**Calculated mean nearest-neighbour distance and density for crystals of space group P-3m1 that contain platinum**

For 13 crystals of space group P-3m1 that contain platinum we calculated the mean nearest-neighbour distance and density with PET-OMAD-S, using UPET 0.3.1, and the results are collected in the table below. The mean atomic mass needs no calculation, as it follows from the formula alone.

| crystal | mean atomic mass (u) | mean nearest-neighbour distance (Å) | density (g/cm³) |
|---|---|---|---|
| Ag2Au3Pt4Sn3 | 161.9 | 2.7482 | 15.50 |
| AgPt | 151.5 | 2.7624 | 16.07 |
| Ni2Pt3 | 140.5 | 2.4651 | 16.42 |
| Sc3Au2Pt | 120.6 | 2.8354 | 10.95 |
| Ga3Pt2 | 119.9 | 2.5254 | 12.23 |
| ZnPtGe2 | 101.4 | 2.5427 | 9.55 |
| Cs2PtC2 | 97.0 | 2.2076 | 5.75 |
| Al3Pt2 | 94.2 | 2.5130 | 9.87 |
| ZnAl2Pt | 78.6 | 2.5256 | 7.46 |
| Al2CuPt | 78.1 | 2.5369 | 8.14 |
| Rb2PtC2 | 78.0 | 2.1496 | 5.06 |
| K2PtC2 | 59.5 | 2.0931 | 4.24 |
| Na2PtC2 | 53.0 | 1.9598 | 4.85 |

Of all the crystals listed, Sc3Au2Pt has the largest mean nearest-neighbour distance (2.8354 Å) and Na2PtC2 the smallest (1.9598 Å). The mean atomic mass and the mean nearest-neighbour distance broadly rise together: a higher mean atomic mass usually comes with a larger mean nearest-neighbour distance. Ni2Pt3 and Al2CuPt run against this tendency. Although the mean atomic mass of Ni2Pt3 is higher, 140.5 u as against 78.1 u, its mean nearest-neighbour distance (2.4651 Å) is smaller than that of Al2CuPt (2.5369 Å). The comparison of Ag2Au3Pt4Sn3 and Sc3Au2Pt does not fit the tendency either, since Ag2Au3Pt4Sn3 has the higher mean atomic mass, 161.9 u against 120.6 u, while its mean nearest-neighbour distance is smaller, 2.7482 Å against 2.8354 Å for Sc3Au2Pt. Each step down the group increases the mean nearest-neighbour distance, as the series Na2PtC2 1.9598 Å, K2PtC2 2.0931 Å, Rb2PtC2 2.1496 Å, Cs2PtC2 2.2076 Å shows.